Crystals that contain molybdenum: densities of states near the Fermi level

To get a feel for how such data can be read, we start from a table of 13 crystals that contain molybdenum. Their densities of states near the Fermi level were calculated with revPBE in SIESTA 5.4.2. The geometry of each crystal was taken from a previous relaxation, which used PBEsol as its method. We should keep in mind that the mean atomic mass is fixed by the formula and is therefore not a calculated result.

| crystal | structure | DOS within 0.2 eV of the Fermi level (states/eV per atom) | mean atomic mass (u) |
|---|---|---|---|
| CoCuRhMo | I-4m2 | 0.832 | 80.3 |
| RuWMoB2 | Cmmm | 0.738 | 80.5 |
| CoWMoB2 | Cmmm | 0.661 | 72.1 |
| WMoC | Pmn2_1 | 0.532 | 97.3 |
| FeWMoB2 | Cmmm | 0.491 | 71.5 |
| HfWMoC3 | P3m1 | 0.473 | 82.4 |
| TaV2MoC4 | C2/m | 0.455 | 53.4 |
| TaWMoP3 | P3m1 | 0.449 | 92.3 |
| MnWMoB2 | Cmmm | 0.443 | 71.3 |
| WMoO5 | I4mm | 0.389 | 51.4 |
| Ta2VMoC4 | R-3m | 0.367 | 69.6 |
| MoSi3C4 | P3m1 | 0.249 | 28.5 |
| WMoSi4 | C2/m | 0.083 | 65.4 |

As a rule of thumb for this table, a higher mean atomic mass mostly comes with a higher density of states near the Fermi level, even if not every pair of crystals follows it. We should not expect the rule to hold for every pair. For TaWMoP3 and CoWMoB2, the mean atomic mass values are 92.3 u and 72.1 u, so TaWMoP3 has the higher one, but the density of states near the Fermi level values are 0.449 states/eV per atom and 0.661 states/eV per atom, and the density of states near the Fermi level of TaWMoP3 is lower. If we sort the table by density of states near the Fermi level, CoCuRhMo comes out on top with 0.832 states/eV per atom, and WMoSi4 sits at the bottom with 0.083 states/eV per atom.